Here are the bulk modulus and elastic constant C11 for 16 crystals of space group R3m that contain fluorine. All values were calculated with SevenNet-0, using SevenNet.

| crystal | bulk modulus (GPa) | C11 (GPa) |
|---|---|---|
| Pb2ClF3 | 35.4 | 60.1 |
| Sr2ClF3 | 42.2 | 84.2 |
| Ca2ClF3 | 48.8 | 89.1 |
| LiHg5O3F5 | 49.7 | 64.8 |
| SrCaNF | 59.4 | 116.7 |
| SrEuNF | 60.2 | 112.2 |
| LiMg5O3F5 | 78.3 | 147.6 |
| LiZn5O3F5 | 94.2 | 146.3 |
| BaZrO2F2 | 114.2 | 134.5 |
| BaHfO2F2 | 117.0 | 137.3 |
| PrYO2F2 | 117.2 | 193.8 |
| SmYO2F2 | 119.1 | 200.5 |
| CaZrO2F2 | 124.1 | 210.9 |
| CaTiO2F2 | 126.3 | 160.9 |
| CaHfO2F2 | 128.8 | 216.1 |
| LuYO2F2 | 135.7 | 231.3 |

Looking down the columns, the crystals with the higher bulk modulus usually also have the higher elastic constant C11. BaZrO2F2 and LiMg5O3F5 go against this. The bulk modulus of BaZrO2F2 is higher (114.2 GPa against 78.3 GPa), but its elastic constant C11 is lower than that of LiMg5O3F5 (134.5 GPa against 147.6 GPa).

The same happens with CaTiO2F2 and SmYO2F2. Although CaTiO2F2 has a higher bulk modulus than SmYO2F2 (126.3 GPa versus 119.1 GPa), it has an elastic constant C11 of 160.9 GPa, which is lower than the 200.5 GPa found for SmYO2F2. No uniform trend of the bulk modulus accompanies the steps down the group in CaTiO2F2 126.3 GPa, CaZrO2F2 124.1 GPa, CaHfO2F2 128.8 GPa.